For 14 point defects in crystals that contain oxygen, the distance to the site's neighbours and change in volume per atom were calculated with SevenNet-0, using SevenNet, and the results are collected in the following table.

```
crystal     crystal structure                                                            defect  mean distance to neighbours (Å)  change in volume (%)
Rb2Zr3OF12               R-3m                                        Cs-doped, cell of 36 atoms                            3.000                 1.849
SrTiO3                 P4/mmm  Y-doped, +1% biaxial strain in the (001) plane, cell of 30 atoms                            2.728                -1.291
NbAlO4                   Cmmm                                         F-doped, cell of 24 atoms                            2.212                 0.887
MgZnO2                   R-3m                                        Li-doped, cell of 28 atoms                            2.194                -1.561
Mg2GeO4                spinel                                        Se-doped, cell of 56 atoms                            2.193                 3.252
Mg2Al3GaO8               C2/m                                        Na-doped, cell of 28 atoms                            2.181                 1.710
Sc2ZnSnO6                  R3                                                           8.33% N                            2.177                 1.467
ZnO                  P4_2/mnm                                        In-doped, cell of 32 atoms                            2.125                 2.352
ScGaCu2O4               P-3m1                                                          12.5% Cd                            2.076                 1.317
YAlO3                     R32                                        Ge-doped, cell of 40 atoms                            2.059                 0.918
FePO4                  P2_1/c                                        Sn-doped, cell of 24 atoms                            2.044                 1.867
Ca2SiO4                I4/mmm                                        Ga-doped, cell of 35 atoms                            1.960                 3.832
Ti3GeO8                  C222                                                           12.5% N                            1.938                 1.440
AlInCu2O4               P-6m2                                                          16.7% Si                            1.889                -1.170
```

The distance to the site's neighbours and the change in volume per atom show no discernible correlation here. With a distance to the site's neighbours of 1.960 Å, Ga-doped Ca2SiO4 closely matches Ti3GeO8 with 12.5% N (1.938 Å), but the change in volume per atom of Ga-doped Ca2SiO4, 3.832 %, is clearly distinct from the 1.440 % of Ti3GeO8 with 12.5% N.